A table of minimum direct gap, volume per atom and density for crystals that contain sodium

We calculated the minimum direct gap, volume per atom and density of 14 crystals that contain sodium with PBEsol, using VASP 6.6.1. The results are shown in the table below. The column with the mean atomic mass is different from the others, because it depends only on the formula and not on any calculation.

```
crystal           structure  mean atomic mass (u)  minimum direct gap (eV)  volume per atom (Å³)  density (g/cm³)
NaLuCo4O8             F-43m                 40.12                    0.831                  10.2            6.525
NaCuTe               P4/nmm                 71.38                    0.650                  22.0            5.379
NaCdSb               P4/nmm                 85.72                    0.147                  26.8            5.306
Na2CaSnO4              C2/m                 33.60                    2.058                  12.8            4.365
NaLiTaNbS6               R3                 49.61                    0.805                  19.9            4.148
NaZr2AlO6              Pmm2                 32.84                    2.489                  13.3            4.096
Na3Cu2F5             I4/mmm                 29.11                    0.873                  12.2            3.949
KNaSeO4               P-3m1                 29.29                    3.575                  15.3            3.187
KNaZrN2               P-4m2                 36.27                    1.744                  19.4            3.106
NaLi2Sc3N3Cl3            Cm                 26.68                    3.517                  14.7            3.015
Na2BrCl                Amm2                 40.33                    3.600                  25.8            2.601
Na5BrCl4               R-3m                 33.67                    4.135                  22.7            2.467
NaBr            zinc blende                 51.45                    4.151                  34.7            2.464
NaAlSi         half-Heusler                 26.02                    1.225                  20.3            2.129
```

- Comparing any two crystals in the table, the one with the higher density will usually have the smaller minimum direct gap. This is a general pattern rather than a rule without exceptions.
- One exception is given by KNaSeO4 and NaAlSi, with values of density of 3.187 g/cm³ and 2.129 g/cm³ and values of minimum direct gap of 3.575 eV and 1.225 eV. Here the crystal with the higher density, KNaSeO4, has the larger minimum direct gap.
- On average, the minimum direct gap is 3.962 eV for the 3 crystals that contain bromine and 1.629 eV for all the others.
- Of all the crystals in the table, NaBr has the largest minimum direct gap, at 4.151 eV, and NaCdSb has the smallest minimum direct gap, at 0.147 eV.
- Looking only at the density, we could hardly tell NaLiTaNbS6 (4.148 g/cm³) from NaZr2AlO6 (4.096 g/cm³). Their minimum direct gap, however, is clearly different, with 0.805 eV for NaLiTaNbS6 and 2.489 eV for NaZr2AlO6.